### Crystals of space group Amm2 and their calculated formation energies

For 12 crystals of space group Amm2 the table gives formation energies. The numbers were calculated with r2SCAN, run in GPAW 26.7.0. Mean atomic mass is read off the composition, so it is not a result of the runs.

```
crystal       mean atomic mass (u)  formation energy (eV/atom)
La2In3Pt3                      151                     −0.8091
InAuSn                         144                     −0.1954
In2Au2SnSb                     144                     −0.1409
Zr3HfAl12                       48                     −0.5138
Cs5KS6                          75                     −1.1436
Zr3Ta3Mo2Si4                    93                     −0.5598
Ti3MoSi8                        39                     −0.4278
VCrB2                           31                     −0.6488
AlAgSe2                         73                     −0.5833
NbW4MoSi8Ge4                    80                     −0.2083
ZrHfTi6N8                       42                     −1.8896
ZrNbPt2                        144                     −0.8188
```

Knowing the formation energy here tells you little about the mean atomic mass. These results do not settle whether every crystal here can be made. Some of them are only known on paper.